The table lists the volume per atom, density and maximum zone-centre phonon frequency without LO shift of 17 crystals that contain calcium, calculated with MACE-MPA-0 in MACE 0.3.16.

| crystal | structure | volume per atom (Å³) | density (g/cm³) | max. phonon at Γ, no LO shift (cm⁻¹) |
|---|---|---|---|---|
| BaCaHg2O4 | P4/mmm | 17.05 | 7.82 | 475.2 |
| BaCa2Ru3O9 | P4/mmm | 12.58 | 5.85 | 703.2 |
| CaLa2NbO6 | P2_1/c | 14.44 | 5.83 | 562.0 |
| BaCaCu2O4 | Amm2 | 15.19 | 5.04 | 616.0 |
| NaCa2OsO6 | Fm-3m | 13.04 | 4.96 | 826.6 |
| Ca2NbSnO6 | I4/m | 13.03 | 4.94 | 620.7 |
| CaHgSnSe3 | P-6 | 34.59 | 4.77 | 242.2 |
| CaAlGaTe4 | I222 | 32.62 | 4.71 | 294.3 |
| CaZn3O4 | P3m1 | 13.77 | 4.53 | 544.6 |
| Ca2ZnO3 | P-3m1 | 12.68 | 4.22 | 503.9 |
| CaMgTi2O6 | I-42m | 11.04 | 3.85 | 834.7 |
| Ca2ZrTiO6 | Amm2 | 14.40 | 3.64 | 787.4 |
| NaCa2V3O10 | P4/mmm | 12.57 | 3.43 | 998.8 |
| CaMnS3 | P6_3mc | 20.15 | 3.15 | 348.6 |
| CaO2 | I4/mmm | 12.82 | 3.11 | 827.3 |
| CaMgAsI | Pmm2 | 36.57 | 3.02 | 359.3 |
| K3Ca2Cl7 | I4/mmm | 32.41 | 1.90 | 285.3 |

The density ranges from 1.90 g/cm³ for K3Ca2Cl7 to 7.82 g/cm³ for BaCaHg2O4. Sorting the rows by density leaves the volume per atom without any recognisable pattern. The relation used here is density = 1.6605 × mean atomic mass / volume per atom, with mass in u, volume in Å³ and density in g/cm³.